**Computed density of states near the Fermi level and substitution energy for point defects in crystals that contain tellurium**

We calculated the density of states near the Fermi level and substitution energy of 12 point defects in crystals that contain tellurium. The calculations used PBEsol and were run in VASP.

```
crystal,crystal structure,defect,DOS within 0.4 eV of the Fermi level (states/eV per atom),substitution energy (eV)
InAuTe2,R3m,"Pt-doped, cell of 28 atoms",0.219,-0.03
CdSn2Te2Se,P3m1,"Cl-doped, cell of 24 atoms",0.223,-0.24
ScTaGe2Te2,P4mm,"Bi-doped, cell of 24 atoms",0.334,1.16
PtTe2,CdI2 type,"As-doped, cell of 27 atoms",0.345,0.24
GaInTe2,R-3m,"Pd-doped, cell of 28 atoms",0.356,-0.29
PtTeSe,Cm,"S-doped, cell of 27 atoms",0.361,0.16
AlAgTe2,R-3m,"Sb-doped, cell of 28 atoms",0.377,0.88
In2TeSe,R-3m,"P-doped, cell of 28 atoms",0.429,0.58
Sb3Te2,R-3m,"Se-doped, cell of 65 atoms",0.498,-0.16
NbSbTe4,P2/m,"Mo-doped, cell of 24 atoms",0.531,0.99
LaTe,rock salt,"Br-doped, cell of 32 atoms",0.680,0.37
ScTe,NiAs type,"Y-doped, +1% biaxial strain in the (0001) plane, cell of 36 atoms",0.748,-0.23
```

The substitution energy ranges from -0.29 eV for Pd-doped GaInTe2 to 1.16 eV for Bi-doped ScTaGe2Te2. Across these crystals, the substitution energy says little about the density of states near the Fermi level. We consider neutral defects only. Their energies assume that atoms are exchanged with the pure elements.